### Films with (110) faces: calculated ionisation energy, band gap and electron affinity

This table collects our AM05 results for the ionisation energy, band gap and electron affinity of 8 films with (110) faces. We run all calculations in SIESTA 5.4.2. All structures have already been relaxed with PBE, and we use them as they are.

```json
[
  {"crystal": "GeSn(110)", "crystal structure": "zinc blende", "film": "11.0 Å, H-capped", "ionisation energy (eV)": 4.33, "band gap (eV)": 0.349, "electron affinity (eV)": 3.978},
  {"crystal": "GePb(110)", "crystal structure": "zinc blende", "film": "4.6 Å", "ionisation energy (eV)": 4.23, "band gap (eV)": 0.406, "electron affinity (eV)": 3.819},
  {"crystal": "InCuSe2(110)", "crystal structure": "I-42d", "film": "8.3 Å", "ionisation energy (eV)": 4.94, "band gap (eV)": 0.733, "electron affinity (eV)": 4.208},
  {"crystal": "Ge(110)", "crystal structure": "diamond", "film": "4.1 Å, H-capped", "ionisation energy (eV)": 4.84, "band gap (eV)": 1.880, "electron affinity (eV)": 2.955},
  {"crystal": "ZnSe(110)", "crystal structure": "zinc blende", "film": "6.1 Å", "ionisation energy (eV)": 5.78, "band gap (eV)": 2.200, "electron affinity (eV)": 3.584},
  {"crystal": "GaAgSe2(110)", "crystal structure": "I-42d", "film": "4.3 Å", "ionisation energy (eV)": 5.96, "band gap (eV)": 2.289, "electron affinity (eV)": 3.667},
  {"crystal": "MgO(110)", "crystal structure": "zinc blende", "film": "8.2 Å", "ionisation energy (eV)": 5.13, "band gap (eV)": 2.798, "electron affinity (eV)": 2.336},
  {"crystal": "SiO2(110)", "crystal structure": "I-4", "film": "12.5 Å", "ionisation energy (eV)": 8.15, "band gap (eV)": 3.894, "electron affinity (eV)": 4.251}
]
```

The band gap ranges from 0.349 eV for GeSn(110) to 3.894 eV for SiO2(110). The ionisation energy tends to rise with the band gap: where the band gap is larger, the ionisation energy is mostly higher too. The tendency does not hold for GePb(110) and GeSn(110). Although GePb(110) has the larger band gap of the two, 0.406 eV against 0.349 eV, its ionisation energy of 4.23 eV is lower than the 4.33 eV of GeSn(110). We split the table into the 3 crystals that contain germanium and the others. The mean band gap is 0.878 eV for the first group and 2.383 eV for the second.